Calculated maximum gap near the Fermi level, distance to the site's neighbours and maximum atomic spin moment are given for 11 point defects in crystals that contain chlorine. The calculations were done with PBEsol in VASP.

```json
[
  {"crystal": "CsCl", "crystal structure": "CsCl type", "defect": "Se-doped, cell of 32 atoms", "max. gap near the Fermi level (eV)": 3.96, "mean distance to neighbours (Å)": 3.5932, "max. spin moment of an atom (μB)": 0.5},
  {"crystal": "BaClF", "crystal structure": "P4/nmm", "defect": "Se-doped, cell of 24 atoms", "max. gap near the Fermi level (eV)": 3.72, "mean distance to neighbours (Å)": 3.2839, "max. spin moment of an atom (μB)": 0.5},
  {"crystal": "Ba2PCl", "crystal structure": "R-3m", "defect": "Se-doped, cell of 28 atoms", "max. gap near the Fermi level (eV)": 1.03, "mean distance to neighbours (Å)": 3.2832, "max. spin moment of an atom (μB)": 0.1},
  {"crystal": "KCl", "crystal structure": "CsCl type", "defect": "O-doped, cell of 32 atoms", "max. gap near the Fermi level (eV)": 3.82, "mean distance to neighbours (Å)": 3.1329, "max. spin moment of an atom (μB)": 0.7},
  {"crystal": "Na6BrClO2", "crystal structure": "Fm-3m", "defect": "S-doped, cell of 40 atoms", "max. gap near the Fermi level (eV)": 2.12, "mean distance to neighbours (Å)": 3.0907, "max. spin moment of an atom (μB)": 0.1},
  {"crystal": "CaCl2", "crystal structure": "Pnnm", "defect": "6.25% S", "max. gap near the Fermi level (eV)": 3.80, "mean distance to neighbours (Å)": 2.7789, "max. spin moment of an atom (μB)": 0.5},
  {"crystal": "Li5AgCl6", "crystal structure": "P-3m1", "defect": "Se-doped, cell of 48 atoms", "max. gap near the Fermi level (eV)": 2.63, "mean distance to neighbours (Å)": 2.6183, "max. spin moment of an atom (μB)": 0.4},
  {"crystal": "ZrHfN2Cl2", "crystal structure": "–", "defect": "In-doped, sheet, cell of 24 atoms", "max. gap near the Fermi level (eV)": 1.59, "mean distance to neighbours (Å)": 2.3066, "max. spin moment of an atom (μB)": 0.4},
  {"crystal": "Li5NCl2", "crystal structure": "R-3m", "defect": "C-doped, cell of 32 atoms", "max. gap near the Fermi level (eV)": 1.12, "mean distance to neighbours (Å)": 2.1299, "max. spin moment of an atom (μB)": 0.3},
  {"crystal": "Ba2CuClO2", "crystal structure": "R-3m", "defect": "Cd-doped, cell of 24 atoms", "max. gap near the Fermi level (eV)": 1.29, "mean distance to neighbours (Å)": 2.1208, "max. spin moment of an atom (μB)": 0.2},
  {"crystal": "CrClO", "crystal structure": "–", "defect": "25% N, sheet", "max. gap near the Fermi level (eV)": 0.65, "mean distance to neighbours (Å)": 1.9375, "max. spin moment of an atom (μB)": 2.7}
]
```

At the top of the range in distance to the site's neighbours stands Se-doped CsCl, with 3.5932 Å. At the bottom stands CrClO with 25% N, with 1.9375 Å. The distance to the site's neighbours and the maximum gap near the Fermi level tend to rise together. A larger distance to the site's neighbours is mostly found with a larger maximum gap near the Fermi level. One exception is Se-doped Ba2PCl compared with Se-doped Li5AgCl6: Se-doped Ba2PCl has the larger distance to the site's neighbours of the two (3.2832 Å against 2.6183 Å), yet its maximum gap near the Fermi level is smaller (1.03 eV against 2.63 eV). A close pair in distance to the site's neighbours is formed by Se-doped BaClF and Se-doped Ba2PCl, with 3.2839 Å and 3.2832 Å. In maximum gap near the Fermi level they are clearly apart: 3.72 eV and 1.03 eV. If only the 3 crystals that contain oxygen are taken, the mean distance to the site's neighbours is 2.3830 Å. For the others, the mean is 2.8909 Å.